## Crystals that contain boron: density and mean nearest-neighbour distance

SevenNet calculations with SevenNet-0 gave the density and mean nearest-neighbour distance of the 9 crystals that contain boron in the table. The mean atomic mass is taken from the formula, not computed.

| crystal | structure | density (g/cm³) | mean atomic mass (u) | mean nearest-neighbour distance (Å) |
|---|---|---|---|---|
| YB2 | P6/mmm | 5.021 | 36.84 | 2.18 |
| CsBSe3 | P2_1/c | 4.046 | 76.13 | 2.40 |
| ScNb2VB4 | Amm2 | 5.978 | 40.62 | 2.10 |
| In4BP5 | Cm | 4.588 | 62.50 | 2.34 |
| Sc2InBN4 | Cmmm | 5.268 | 33.95 | 2.01 |
| Ti2Co21B6 | Fm-3m | 8.100 | 48.21 | 2.12 |
| GaBN2 | P3m1 | 5.177 | 27.14 | 1.67 |
| VB | Cmcm | 5.633 | 30.88 | 2.02 |
| VMn3In2B4 | Cm | 7.522 | 48.86 | 2.10 |

Crystals with a higher mean atomic mass tend to have a larger mean nearest-neighbour distance. The tendency fails for VMn3In2B4 compared with YB2. Its mean atomic mass is higher (48.86 u against 36.84 u), but its mean nearest-neighbour distance is smaller (2.10 Å against 2.18 Å). Of all entries, CsBSe3 reaches the largest mean nearest-neighbour distance, 2.40 Å, while GaBN2 has the smallest mean nearest-neighbour distance, 1.67 Å.